**Results for crystals that contain lutetium, volume per atom, formation energy and elastic constant C33**

I calculated the volume per atom, formation energy and elastic constant C33 of 15 crystals that contain lutetium with PET-OMat-S in UPET. The results are in the table. The mean atomic mass in the table is not a calculated result. It follows from the formula.

```
crystal      structure  mean atomic mass (u)  volume per atom (Å³)  formation energy (eV/atom)  C33 (GPa)
BaLu2Zr          P-6m2                   145                  32.1                      0.2454      55.64
LuW6Sn6         P6/mmm                   153                  19.9                      0.2109     296.95
Lu2Ga8Cu        P4/mmm                    88                  18.3                     −0.3722     121.73
DyLuIr6B4       P6/mmm                   128                  13.5                     −0.6874     314.82
LuMn2Sb2         P-3m1                   106                  23.9                     −0.1850      46.97
LuIn3C3       P6_3/mmc                    79                  16.3                      0.4870     157.42
LuCo3P2         P6/mmm                    69                  12.9                     −0.7944     374.45
GdLuTe2           R-3m                   147                  29.1                     −1.2746      75.64
LuCd2Pt         P4/mmm                   149                  20.9                     −0.5036     117.37
LuIn2Pt         P4/mmm                   150                  21.3                     −0.5571     120.27
LuCo5           P6/mmm                    78                  13.4                     −0.1297     245.07
Lu3Mn3Ga2Si        P-6                    95                  18.3                     −0.3853     116.99
Lu3Te3N          P-62m                   132                  27.0                     −1.3249     109.28
Lu2FeRuSi2       P-4m2                    94                  17.7                     −0.7059     148.64
LuTlTe2           R-3m                   159                  34.3                     −1.0157      50.23
```

In most cases, the crystal with the higher elastic constant C33 has the smaller volume per atom. LuW6Sn6 and Lu2FeRuSi2 go against this. The elastic constant C33 of LuW6Sn6 is higher (296.95 GPa against 148.64 GPa), but its volume per atom is larger (19.9 Å³ against 17.7 Å³).

For the 3 crystals that contain tellurium, the elastic constant C33 averages 78.38 GPa. The remaining crystals average 176.36 GPa. The elastic constant C33 is highest for LuCo3P2 (374.45 GPa) and lowest for LuMn2Sb2 (46.97 GPa).